### The distance to the site's neighbours and change in volume per atom of point defects in crystals that contain arsenic

Each row of the table is one of 7 point defects in crystals that contain arsenic, with its distance to the site's neighbours and change in volume per atom as obtained from PBEsol calculations in VASP 6.6.1.

| crystal | crystal structure | defect | mean distance to neighbours (Å) | change in volume (%) |
|---|---|---|---|---|
| AlGa2AsP2 | P3m1 | Ge-doped, cell of 24 atoms | 2.4322 | 0.42 |
| AlAs | Imm2 | Pb-doped, −1.5% biaxial strain in the (110) plane, cell of 32 atoms | 2.7327 | 1.77 |
| Al3SbAs2 | Imm2 | S-doped, cell of 30 atoms | 2.4681 | -2.57 |
| Ga3SbAs2 | Cm | 5.56% Be | 2.3272 | -1.77 |
| Al2Ga4As5P | P3m1 | In-doped, cell of 36 atoms | 2.5926 | 1.26 |
| Ga2InAs3 | R3 | Ti-doped, cell of 24 atoms | 2.4761 | -0.90 |
| Ga4InAs5 | I-4 | 25% Be | 2.2496 | -5.92 |

In this table, a larger distance to the site's neighbours mostly goes along with a larger change in volume per atom. One exception is S-doped Al3SbAs2 compared with Ge-doped AlGa2AsP2: its distance to the site's neighbours is larger, 2.4681 Å against 2.4322 Å, but its change in volume per atom of -2.57 % is smaller than the 0.42 % of Ge-doped AlGa2AsP2.

Looking at the distance to the site's neighbours column, Pb-doped AlAs comes out on top with 2.7327 Å and Ga4InAs5 with 25% Be at the bottom with 2.2496 Å. The 4 crystals that contain aluminium have a mean distance to the site's neighbours of 2.5564 Å, against 2.3510 Å for the rest.